## Mean nearest-neighbour distance and maximum zone-centre phonon frequency without LO shift of crystals of space group I4/mmm

The mean nearest-neighbour distance and maximum zone-centre phonon frequency without LO shift shown below were computed for 11 crystals of space group I4/mmm using GFN1-xTB in tblite 0.8.0.

| crystal | mean nearest-neighbour distance (Å) | max. phonon at Γ, no LO shift (cm⁻¹) |
|---|---|---|
| C | 1.520 | 1353 |
| ZrV4N5 | 1.929 | 550 |
| Ti3VC4 | 2.089 | 564 |
| Ti3MoC4 | 2.130 | 555 |
| Cu5Cl4F | 2.379 | 286 |
| Cu3AuCl4 | 2.550 | 253 |
| Ag5I4F | 2.752 | 169 |
| TaW6 | 2.788 | 215 |
| Nb7V | 2.828 | 209 |
| ZnPb4Se5 | 2.905 | 169 |
| CdPb4Se5 | 2.917 | 171 |

The largest mean nearest-neighbour distance in the table belongs to CdPb4Se5 (2.917 Å), and the smallest to C (1.520 Å). Crystals with a larger mean nearest-neighbour distance tend to have a lower maximum zone-centre phonon frequency without LO shift. Among the departures from this tendency is Nb7V. Its mean nearest-neighbour distance of 2.828 Å exceeds the 2.752 Å of Ag5I4F, whereas its maximum zone-centre phonon frequency without LO shift (209 cm⁻¹) is higher than the 169 cm⁻¹ found for Ag5I4F.